The table lists the transverse speed of sound and mean nearest-neighbour distance of 13 crystals of space group R3m that contain silver, calculated with PET-MAD-S 1.6 in UPET. Whether each crystal can actually be made is not settled by these calculations. Some are known only on paper.

| crystal | transverse speed of sound (km/s) | mean nearest-neighbour distance (Å) |
|---|---|---|
| NaAgBrCl | 1.63 | 2.8260 |
| AgAuSn | 1.16 | 2.8499 |
| CuAg3Ge4P4S4 | 2.53 | 2.2627 |
| SrCuAgSi | 2.31 | 2.6928 |
| CaScAgN2 | 2.71 | 2.2272 |
| CuAgSn | 1.67 | 2.6889 |
| Al3Cu3Ag | 2.69 | 2.6203 |
| Ag3Pd3Sn2 | 1.41 | 2.7895 |
| Cu3AgGe4P4S4 | 2.69 | 2.2351 |
| Sr2AgPt | 1.55 | 2.9611 |
| Li2In2Ag | 1.66 | 2.8333 |
| InCuAg2Au | 1.21 | 2.7784 |
| Ag4PbP10 | 2.26 | 2.3029 |

Where the mean nearest-neighbour distance is larger, the transverse speed of sound is usually lower. One case against the trend: for Li2In2Ag the mean nearest-neighbour distance is 2.8333 Å and the transverse speed of sound is 1.66 km/s, for InCuAg2Au the mean nearest-neighbour distance is 2.7784 Å and the transverse speed of sound is 1.21 km/s. The larger mean nearest-neighbour distance here comes with the higher transverse speed of sound. Similar mean nearest-neighbour distance, different transverse speed of sound: SrCuAgSi with 2.6928 Å and 2.31 km/s, CuAgSn with 2.6889 Å and 1.67 km/s.